## Minimum direct gaps across crystals of space group Fm-3m that contain oxygen

Here are 11 crystals of space group Fm-3m that contain oxygen with their minimum direct gaps. These values come from SCAN calculations run in VASP. The crystal structures were relaxed beforehand with PBEsol, not with the method used for these values. The mean atomic mass column needs no calculation at all, since the formula fixes it.

```
crystal    minimum direct gap (eV)  mean atomic mass (u)
Ba2HfTiO6                    2.821                    60
Ba2ZrSnO6                    4.848                    58
Sr2MoPbO6                    0.694                    57
Ti2SnPbO6                    1.654                    52
Ba2ZrTiO6                    2.818                    51
BaTi2SnO6                    1.982                    45
La2ScAlO6                    3.707                    45
NaSr2IO6                     3.181                    42
Sr2CaMoO6                    2.542                    41
SrTi2SnO6                    1.936                    40
CaTi2SnO6                    1.909                    35
```

Of all the entries, Sr2MoPbO6 has the smallest minimum direct gap (0.694 eV), while Ba2ZrSnO6 has the largest (4.848 eV). If you compare the mean atomic mass column with the minimum direct gap column, there is no clear pattern between them in this set.